Calculated formation energy and volume per atom for crystals of four elements

We calculated the formation energy and volume per atom of 14 crystals of four elements with LDA, using CP2K. The results are listed below. No calculation is needed for the mean atomic mass, since the formula determines it.

| crystal | structure | formation energy (eV/atom) | mean atomic mass (u) | volume per atom (Å³) |
|---|---|---|---|---|
| Al2GaInN4 | Pmm2 | −1.096 | 36.8 | 11.561 |
| ScAlGaN3 | Cm | −1.477 | 30.6 | 11.702 |
| Co2Ni2As3P | Pmm2 | −0.349 | 61.4 | 12.829 |
| Ti4AlGeC2 | P-6m2 | −0.853 | 39.4 | 12.958 |
| MgCd2HgO4 | R3m | −1.274 | 64.2 | 15.020 |
| Cd2Ge2AsP3 | C2 | −0.080 | 67.2 | 22.212 |
| Al3Ga2In3As8 | Pm | −0.334 | 72.8 | 24.134 |
| Cd2GeSnAs4 | P1 | −0.015 | 89.5 | 26.024 |
| AlGaBiAs | I2_12_12_1 | −0.175 | 95.2 | 26.118 |
| Al2In2SbAs3 | Amm2 | −0.272 | 78.8 | 26.287 |
| Al5InSb4As2 | Cm | −0.240 | 73.9 | 27.039 |
| Cd6Te2SeS3 | Pmm2 | −0.519 | 92.1 | 27.750 |
| AlInSbAs | R3m | −0.228 | 84.6 | 27.892 |
| AlGa2In3Sb6 | Cm | −0.120 | 103.5 | 30.804 |

The formation energy is highest for Cd2GeSnAs4, at −0.015 eV/atom, and lowest for ScAlGaN3, at −1.477 eV/atom. Compared pair by pair, the crystal whose mean atomic mass is higher usually has the higher formation energy too.

Cd6Te2SeS3 and Cd2Ge2AsP3 run counter to this tendency. The mean atomic mass of Cd6Te2SeS3 (92.1 u) exceeds that of Cd2Ge2AsP3 (67.2 u), whereas the formation energy of Cd6Te2SeS3 (−0.519 eV/atom) is lower than that of Cd2Ge2AsP3 (−0.080 eV/atom). The 8 crystals that contain arsenic have a mean formation energy of −0.212 eV/atom, the others a mean of −0.890 eV/atom.